For 8 crystals of three elements, density of states near the Fermi level and volume per atom were calculated with sX-LDA using VASP. The results are tabulated below.

| crystal | DOS within 0.2 eV of the Fermi level (states/eV per atom) | volume per atom (Å³) |
|---|---|---|
| La3InO (Pm-3m) | 0.4 | 25.466 |
| La3ScO (Pm-3m) | 0.7 | 26.075 |
| LiMgSb (half-Heusler) | 0.2 | 19.737 |
| La3GaO (Pm-3m) | 0.4 | 24.430 |
| MgAgSb (half-Heusler) | 0.1 | 22.199 |
| MgAuSb (half-Heusler) | 0.1 | 21.794 |
| MgInSb (half-Heusler) | 0.3 | 28.225 |
| MgCuSb (half-Heusler) | 0.1 | 19.241 |

Of the crystals listed, 3 contain lanthanum. Their mean density of states near the Fermi level is 0.5 states/eV per atom, compared with 0.2 states/eV per atom for the others. A larger volume per atom generally goes with a higher density of states near the Fermi level in this set. An exception: the volume per atom of MgAgSb is larger than that of LiMgSb (22.199 Å³ against 19.737 Å³), whereas its density of states near the Fermi level is lower (0.1 states/eV per atom against 0.2 states/eV per atom).